Here we look at 15 crystals that contain zinc. The table shows their density of states near the Fermi level and mean nearest-neighbour distance. We calculated these values with PBEsol, using the unnamed plane-wave code.

| crystal | DOS within 0.2 eV of the Fermi level (states/eV per atom) | mean nearest-neighbour distance (Å) |
|---|---|---|
| LaMg2Zn2 (I4/mmm) | 0.86 | 2.76 |
| ZrZnNi4 (F-43m) | 0.61 | 2.49 |
| ScZnPd (Cmcm) | 0.59 | 2.66 |
| ZnPt (CsCl type) | 0.47 | 2.63 |
| Zn3Ru (I4/mmm) | 0.47 | 2.61 |
| Ba2ZnCoS4 (P4/mmm) | 0.45 | 2.40 |
| YZnSn (P6_3/mmc) | 0.45 | 2.82 |
| ZnCd (CsCl type) | 0.37 | 2.85 |
| Zn2CuAg (P4/mmm) | 0.24 | 2.57 |
| Zn2SeS (R-3m) | 0.20 | 2.55 |
| ZnPb2Te2Se (I4/mmm) | 0.15 | 2.71 |
| ZnAl2SiO6 (P4/mmm) | 0.14 | 1.90 |
| NaZnSb (P4/nmm) | 0.11 | 2.90 |
| Mg2MnZnO4 (P4mm) | 0.07 | 2.11 |
| ZnPbSe2 (R-3m) | 0.05 | 2.77 |

Does the mean nearest-neighbour distance depend on the density of states near the Fermi level here? The table gives no clear sign of it. Let us start with the mean nearest-neighbour distance. NaZnSb has the largest mean nearest-neighbour distance in the table, at 2.90 Å. ZnAl2SiO6 has the smallest, at 1.90 Å. Not every crystal here has been made. Some exist only on paper, and calculations of this kind cannot tell us which ones can be.